## Ionisation energy, electron affinity and band gap across a set of films that contain phosphorus

The table lists the ionisation energy, electron affinity and band gap of 10 films that contain phosphorus, all calculated with WC in GPAW. Structure relaxation was done first, with r2SCAN, and the values here build on those structures.

```
crystal           crystal structure    film  ionisation energy (eV)  electron affinity (eV)  band gap (eV)
GaIn2P3(010)                   Imm2  12.1 Å                    5.03                    3.92            1.1
Cd2PCl(11-20)                   R3m   6.5 Å                    5.39                    4.01            1.4
Al4InSb4P(100)                  I-4  14.4 Å                    4.81                    4.29            0.5
CaZn2P2(11-20)                P-3m1   8.0 Å                    4.20                    2.91            1.3
Ba2TlPCl2(11-20)              P-6m2   6.7 Å                    2.73                    2.55            0.2
Ga2PN(11-20)                   P3m1   7.0 Å                    5.35                    4.25            1.1
B3AsP2(11-20)                  P3m1   9.8 Å                    5.25                    4.82            0.4
Al3AsPN(11-20)                 P3m1   3.7 Å                    5.56                    3.88            1.7
Ga2InP3(110)                 Cmc2_1   3.9 Å                    5.73                    3.55            2.2
GaInP2(11-20)                  P3m1  10.0 Å                    5.31                    3.93            1.4
```

A larger band gap usually comes with a higher ionisation energy here, with some exceptions. CaZn2P2(11-20) breaks this: its band gap is larger than that of B3AsP2(11-20), 1.3 eV against 0.4 eV, yet its ionisation energy is lower, 4.20 eV against 5.25 eV. Ga2InP3(110) has the largest band gap in the table, 2.2 eV, while Ba2TlPCl2(11-20) has the smallest, 0.2 eV.